## Calculated values of Young's modulus, longitudinal speed of sound and volume per atom across crystals of two elements

For 9 crystals of two elements, the Young's modulus, longitudinal speed of sound and volume per atom were calculated with GFN1-xTB using tblite, and the results are collected in the table below.

| crystal | structure | Young's modulus (GPa) | longitudinal speed of sound (km/s) | volume per atom (Å³) |
|---|---|---|---|---|
| Nb4Se3 | R-3m | 53.7 | 3.1 | 18.651 |
| AgBr | rock salt | 30.5 | 3.3 | 25.133 |
| Pt7Sn | Fm-3m | 39.0 | 3.5 | 16.642 |
| AlPd7 | Fm-3m | 60.0 | 4.0 | 15.406 |
| ZrSe2 | Pca2_1 | 78.3 | 4.1 | 22.920 |
| Ge9Pb | Imm2 | 74.9 | 4.3 | 25.730 |
| SiSn | C2/m | 66.2 | 4.7 | 27.400 |
| Si3Sn | C2/m | 94.9 | 6.1 | 23.898 |
| BeSe | wurtzite | 165.1 | 6.5 | 17.039 |

Sorting the table by Young's modulus shows the longitudinal speed of sound generally increasing as well, with some exceptions. ZrSe2 and SiSn go against this tendency. ZrSe2 has the higher Young's modulus (78.3 GPa against 66.2 GPa), yet its longitudinal speed of sound is lower (4.1 km/s against 4.7 km/s). BeSe tops the table for longitudinal speed of sound with 6.5 km/s, while Nb4Se3 comes last with 3.1 km/s.